## Calculated elastic constant C44, Poisson's ratio and minimum optical phonon frequency for crystals that contain germanium

The following table covers 7 crystals that contain germanium. It shows their calculated elastic constant C44, Poisson's ratio and minimum optical phonon frequency, obtained with PBEsol in Quantum ESPRESSO.

```json
[
  {"crystal": "HfSiGe4N8", "structure": "R3m", "C44 (GPa)": 106, "Poisson's ratio": 0.279, "min. optical phonon at Γ (cm⁻¹)": 146},
  {"crystal": "TiPtGe", "structure": "half-Heusler", "C44 (GPa)": 86, "Poisson's ratio": 0.330, "min. optical phonon at Γ (cm⁻¹)": 199},
  {"crystal": "HfPtGe", "structure": "half-Heusler", "C44 (GPa)": 82, "Poisson's ratio": 0.324, "min. optical phonon at Γ (cm⁻¹)": 173},
  {"crystal": "GeSnSeS", "structure": "R3m", "C44 (GPa)": 40, "Poisson's ratio": 0.244, "min. optical phonon at Γ (cm⁻¹)": 62},
  {"crystal": "CaPd2Ge2", "structure": "I4/mmm", "C44 (GPa)": 34, "Poisson's ratio": 0.366, "min. optical phonon at Γ (cm⁻¹)": 81},
  {"crystal": "GeO2", "structure": "I-42d", "C44 (GPa)": 18, "Poisson's ratio": 0.232, "min. optical phonon at Γ (cm⁻¹)": 144},
  {"crystal": "KGeI3", "structure": "cubic perovskite", "C44 (GPa)": 7, "Poisson's ratio": 0.272, "min. optical phonon at Γ (cm⁻¹)": -83}
]
```

For most crystals here, the minimum optical phonon frequency and the elastic constant C44 change in the same direction. A higher minimum optical phonon frequency usually comes with a higher elastic constant C44. GeO2 and GeSnSeS go against this tendency. GeO2 has the higher minimum optical phonon frequency of the two (144 cm⁻¹ and 62 cm⁻¹), but its elastic constant C44 of 18 GPa is lower than that of GeSnSeS, which is 40 GPa. Although HfSiGe4N8 and GeO2 agree closely in minimum optical phonon frequency (146 cm⁻¹ against 144 cm⁻¹), they differ clearly in elastic constant C44. The values are 106 GPa and 18 GPa. The highest elastic constant C44 in this set belongs to HfSiGe4N8, and the lowest elastic constant C44 belongs to KGeI3. Their values are 106 GPa and 7 GPa. In this table, a negative phonon frequency stands for an imaginary one. An imaginary frequency means the structure is not stable in this form.